## Results for crystals of space group C222 that contain silicon: lattice parameter b and lattice parameter a

I ran PBEsol calculations in ABINIT 10.8.3 for 7 crystals of space group C222 that contain silicon, and the table gives the resulting lattice parameter b and lattice parameter a.

```
crystal,b (Å),a (Å)
TiV2Si6,7.917,4.5893
TiMo2Si6,8.025,4.6587
SiC2O6,8.118,4.3591
Si2CO6,8.119,4.8900
TiTa2Si6,8.215,4.7265
TiNb2Si6,8.227,4.7345
HfSi2O6,9.828,5.1744
```

The smallest lattice parameter a belonged to SiC2O6 (4.3591 Å) and the largest lattice parameter a to HfSi2O6 (5.1744 Å). There was a general tendency for a larger lattice parameter a to go with a larger lattice parameter b. One exception was TiV2Si6: its lattice parameter a was larger than that of SiC2O6 (4.5893 Å against 4.3591 Å), yet its lattice parameter b was smaller (7.917 Å against 8.118 Å).